# Films with (001) faces: mean nearest-neighbour distance and surface energy

For 11 films with (001) faces I computed the mean nearest-neighbour distance and surface energy with SevenNet-l3i5 in SevenNet, and the results are collected in the table below.

| crystal | crystal structure | film | mean nearest-neighbour distance (Å) | surface energy (J/m²) |
|---|---|---|---|---|
| NbNO(001) | P2_1/c | 5.1 Å | 1.9158 | 0.961 |
| LaTiO3(001) | Pnma | 11.0 Å | 2.0532 | 0.883 |
| S(001) | Cmmm | 7.7 Å | 2.2352 | -0.249 |
| InN(001) | rock salt | 18.6 Å | 2.3281 | 0.619 |
| NbS2(001) | rutile | 4.9 Å | 2.3724 | 0.782 |
| HfNi2Si(001) | Pmma | 12.1 Å | 2.4289 | 2.197 |
| Ga3Os(001) | P4_2/mnm | 6.7 Å | 2.4670 | 0.989 |
| RuAs(001) | Pnma | 12.7 Å | 2.4854 | 1.045 |
| W2MoSi6(001) | C222 | 19.8 Å | 2.5418 | 1.356 |
| LuS(001) | rock salt | 21.2 Å | 2.6524 | 0.520 |
| Sn(001) | I4_1/amd | 6.5 Å | 2.9661 | 0.201 |

Sorting by surface energy tells little about the mean nearest-neighbour distance here, as the two do not appear to be related. Looking at the mean nearest-neighbour distance, the extremes are Sn(001) at 2.9661 Å and NbNO(001) at 1.9158 Å.